### Calculated elastic constant C11, Young's modulus and longitudinal speed of sound of crystals of two elements

We calculate the elastic constant C11, Young's modulus and longitudinal speed of sound of 18 crystals of two elements with PET-OMat-S, using UPET, and collect the results in the table below.

```
crystal               C11 (GPa)  Young's modulus (GPa)  longitudinal speed of sound (km/s)
WO3 (ReO3 type)          590.02                    316                                7.59
TiO2 (rutile)            262.27                    282                                9.30
Mn8N (Fm-3m)             242.53                    244                                5.91
Cu2Ir (CdI2 type)        371.06                    219                                4.80
Co3Pd (P-6m2)            302.18                    213                                5.45
Co3C (R-3c)              321.47                    210                                6.25
CuIr (P4/mmm)            319.20                    180                                4.38
LaN (rock salt)          201.28                    165                                5.49
MnCo3 (R-3m)             306.80                    164                                5.32
BePd (CsCl type)         225.16                    164                                5.45
ZnNi (P4/mmm)            223.07                    160                                5.17
Ta5Mo3 (P4/mmm)          325.93                    153                                4.46
Ru5Mo3 (R32)             351.23                    147                                5.47
YGa2 (P6/mmm)            162.33                    118                                4.70
Ca2Ge (antifluorite)      73.93                     54                                4.80
Ga2Cu (P4/mmm)           107.56                     51                                3.83
PtPb2 (I4/mcm)            90.52                     36                                2.43
Si3Sb4 (P6_3/m)           45.06                     26                                3.38
```

WO3 shows the highest elastic constant C11 in the table, at 590.02 GPa, while Si3Sb4 has the lowest, at 45.06 GPa. The table shows a tendency for Young's modulus and elastic constant C11 to rise together. The tendency does not hold for Mn8N and Ru5Mo3. With 244 GPa against 147 GPa, Mn8N has the higher Young's modulus, yet its elastic constant C11 (242.53 GPa) is lower than that of Ru5Mo3 (351.23 GPa).